# Calculated density of states near the Fermi level, lattice parameter b and volume per atom of crystals of space group C222 that contain silicon

The following table gives calculated values of the density of states near the Fermi level, lattice parameter b and volume per atom for 11 crystals of space group C222 that contain silicon. All calculations were carried out with PBE in CP2K.

```json
[
  {"crystal": "Nb2CrSi6", "DOS within 0.2 eV of the Fermi level (states/eV per atom)": 0.42, "b (Å)": 8.244, "volume per atom (Å³)": 13.91},
  {"crystal": "Ta2VSi6", "DOS within 0.2 eV of the Fermi level (states/eV per atom)": 0.42, "b (Å)": 8.263, "volume per atom (Å³)": 14.11},
  {"crystal": "Ta2CrSi6", "DOS within 0.2 eV of the Fermi level (states/eV per atom)": 0.40, "b (Å)": 8.227, "volume per atom (Å³)": 13.80},
  {"crystal": "Hf2TiSi6", "DOS within 0.2 eV of the Fermi level (states/eV per atom)": 0.38, "b (Å)": 8.503, "volume per atom (Å³)": 15.54},
  {"crystal": "TiMo2Si6", "DOS within 0.2 eV of the Fermi level (states/eV per atom)": 0.37, "b (Å)": 8.097, "volume per atom (Å³)": 13.73},
  {"crystal": "Ti2CrSi6", "DOS within 0.2 eV of the Fermi level (states/eV per atom)": 0.36, "b (Å)": 8.078, "volume per atom (Å³)": 13.37},
  {"crystal": "Ta2MoSi6", "DOS within 0.2 eV of the Fermi level (states/eV per atom)": 0.31, "b (Å)": 8.275, "volume per atom (Å³)": 14.26},
  {"crystal": "Ta2WSi6", "DOS within 0.2 eV of the Fermi level (states/eV per atom)": 0.28, "b (Å)": 8.287, "volume per atom (Å³)": 14.30},
  {"crystal": "TiNb2Si6", "DOS within 0.2 eV of the Fermi level (states/eV per atom)": 0.26, "b (Å)": 8.305, "volume per atom (Å³)": 14.57},
  {"crystal": "TiTa2Si6", "DOS within 0.2 eV of the Fermi level (states/eV per atom)": 0.24, "b (Å)": 8.299, "volume per atom (Å³)": 14.52},
  {"crystal": "HfTa2Si6", "DOS within 0.2 eV of the Fermi level (states/eV per atom)": 0.21, "b (Å)": 8.379, "volume per atom (Å³)": 15.12}
]
```

Without exception, the crystals fell in the same order whether they were ranked by the lattice parameter b or by the volume per atom. The lattice parameter b increased step by step along the series Ta2CrSi6 8.227 Å, Ta2MoSi6 8.275 Å, Ta2WSi6 8.287 Å, in which one element moved down its group and nothing else changed.